# Table of longitudinal speed of sound and shear modulus for crystals of space group F-43m

This log entry collects the longitudinal speed of sound and shear modulus of 13 crystals of space group F-43m, calculated at the MACE-MPA-0+D3(BJ) level in MACE.

```
crystal,longitudinal speed of sound (km/s),shear modulus (GPa)
Zn4SiSnO8,6.3,46.8
SrCaOsH6,4.7,40.8
ZnSO4,6.0,9.3
KNaNbBiO6,6.6,76.8
HfMnIrGe,4.1,31.4
Al5AgSe8,4.7,21.4
SiGeO4,8.8,42.0
ZnTeO4,4.9,6.0
CsRbSnBr6,2.2,6.8
BaSrHfTiO6,6.8,103.3
MgZnAl4O8,9.2,101.4
MgIn4CdO8,5.6,49.6
BaSrZrPdO6,6.2,72.0
```

Set side by side, longitudinal speed of sound and shear modulus mostly move in the same direction, a higher longitudinal speed of sound going with a higher shear modulus. Compared with SrCaOsH6, ZnSO4 has a higher longitudinal speed of sound, 6.0 km/s against 4.7 km/s, and nevertheless a lower shear modulus, 9.3 GPa against 40.8 GPa.

BaSrHfTiO6 has the highest shear modulus of the set, 103.3 GPa, while the lowest shear modulus is that of ZnTeO4, 6.0 GPa. The 3 crystals that contain strontium have a mean shear modulus of 72.0 GPa, against 39.1 GPa for the rest.